### Calculated maximum shift of a host atom, maximum gap near the Fermi level and outward shift of the neighbours of aluminium vacancies in crystals that contain arsenic

Listed below are 7 aluminium vacancies in crystals that contain arsenic with their maximum shift of a host atom, maximum gap near the Fermi level and outward shift of the neighbours, as obtained from LDA calculations in GPAW 26.7.0.

<table>
<tr><th>crystal</th><th>crystal structure</th><th>defect</th><th>max. shift of a host atom (Å)</th><th>max. gap near the Fermi level (eV)</th><th>mean outward shift of neighbours (Å)</th></tr>
<tr><td>Al2Ga2InAs5</td><td>Imm2</td><td>Al vacancy (site 2 of 2), cell of 29 atoms</td><td>0.357</td><td>0.47</td><td>−0.27</td></tr>
<tr><td>Al6As5P</td><td>P3m1</td><td>Al vacancy (site 1 of 6), cell of 35 atoms</td><td>0.296</td><td>0.66</td><td>−0.28</td></tr>
<tr><td>GaAlAs2</td><td>Cm</td><td>Al vacancy (site 2 of 2), cell of 31 atoms</td><td>0.287</td><td>0.66</td><td>−0.23</td></tr>
<tr><td>Al3Ga4As7</td><td>Cm</td><td>Al vacancy (site 1 of 3), cell of 27 atoms</td><td>0.389</td><td>0.78</td><td>−0.30</td></tr>
<tr><td>Al4Ga2As3P3</td><td>Pm</td><td>Al vacancy (site 2 of 4), cell of 23 atoms</td><td>0.293</td><td>0.99</td><td>−0.18</td></tr>
<tr><td>Al3As2P</td><td>I-4m2</td><td>Al vacancy (next to 4 As), cell of 29 atoms</td><td>0.304</td><td>1.05</td><td>−0.29</td></tr>
<tr><td>AlAs</td><td>wurtzite</td><td>Al vacancy, cell of 47 atoms</td><td>0.306</td><td>1.43</td><td>−0.27</td></tr>
</table>

A larger maximum shift of a host atom mostly goes with a smaller outward shift of the neighbours in this set. Against the trend, the Al vacancy in Al2Ga2InAs5, although its maximum shift of a host atom (0.357 Å) is larger than that of the Al vacancy in Al3As2P (0.304 Å), has an outward shift of the neighbours of −0.27 Å, which is larger than the −0.29 Å of the Al vacancy in Al3As2P. Of all entries, the Al vacancy in Al4Ga2As3P3 has the largest outward shift of the neighbours, −0.18 Å, and the Al vacancy in Al3Ga4As7 the smallest outward shift of the neighbours, −0.30 Å.